Crystals of space group P4/mmm: Fermi velocity and density of states near the Fermi level

For 12 crystals of space group P4/mmm, Fermi velocity and density of states near the Fermi level were calculated with LDA (VWN) using FLEUR MaX-R8.1. The results are tabulated below. All structures had been relaxed with PBE before these calculations. Unlike the other columns, the mean atomic mass comes from the formula alone.

| crystal | mean Fermi velocity (×10⁵ m/s) | DOS within 0.2 eV of the Fermi level (states/eV per atom) | mean atomic mass (u) |
|---|---|---|---|
| Fe2NiRu | 1.7 | 1.83 | 68 |
| Co2NiAg | 2.4 | 1.52 | 71 |
| Co2AgIr | 2.7 | 1.45 | 104 |
| NbCo2Ru | 3.2 | 1.10 | 78 |
| Mn2ZnAg | 3.2 | 0.94 | 71 |
| TiTaRu2 | 2.9 | 0.84 | 108 |
| In2CoNi | 3.9 | 0.69 | 87 |
| MnPd | 5.5 | 0.53 | 81 |
| TiNbSiC | 4.7 | 0.45 | 45 |
| AlGaNi2 | 6.9 | 0.43 | 54 |
| Cd2TeSe | 4.5 | 0.37 | 108 |
| CuPbPF | 9.5 | 0.23 | 80 |

In most cases, the density of states near the Fermi level decreases as the Fermi velocity increases. One exception is MnPd compared with Cd2TeSe: its Fermi velocity is higher (5.5 ×10⁵ m/s against 4.5 ×10⁵ m/s), but its density of states near the Fermi level is higher (0.53 states/eV per atom against 0.37 states/eV per atom).

Of the crystals listed, Fe2NiRu has the highest density of states near the Fermi level (1.83 states/eV per atom) and CuPbPF the lowest density of states near the Fermi level (0.23 states/eV per atom). Separating the 3 crystals that contain silver gives a mean density of states near the Fermi level of 1.30 states/eV per atom for them and 0.72 states/eV per atom for the rest.